This memo covers 10 crystals of space group P4/mmm. Their minimum direct gap and effective hole mass were calculated with FLEUR MaX-R8.1 using LDA, and the results are tabulated below. Relaxed structures from PBEsol served as the starting point for these calculations. The mean atomic mass column comes from the formula alone and involves no calculation.

```
crystal    minimum direct gap (eV)  hole mass (mₑ)  mean atomic mass (u)
MgZrAl2O6                    2.645            1.73                    27
Ba2TaGaO6                    1.631            1.43                    62
Cs3I2Br                      3.670            1.03                   122
K3BaSe2Cl                    0.852            0.49                    64
TiSnPb2O6                    1.784            0.47                    68
HfTiPb2O6                    1.616            0.43                    74
Ti2SnPbO6                    1.220            0.39                    52
ScAlN2                       0.563            0.26                    25
CsPbBrCl2                    1.468            0.16                    98
Tl2SnPbI6                    0.458            0.05                   150
```

Of the crystals listed, Cs3I2Br has the largest minimum direct gap (3.670 eV) and Tl2SnPbI6 the smallest (0.458 eV). There is a general tendency for the effective hole mass to be larger where the minimum direct gap is larger.

HfTiPb2O6 and K3BaSe2Cl are an exception: the minimum direct gap of HfTiPb2O6 is larger (1.616 eV against 0.852 eV), but its effective hole mass of 0.43 mₑ is smaller than that of K3BaSe2Cl (0.49 mₑ). A similar minimum direct gap does not guarantee a similar effective hole mass. Ba2TaGaO6 (1.631 eV) and HfTiPb2O6 (1.616 eV) have effective hole masses of 1.43 mₑ and 0.43 mₑ respectively.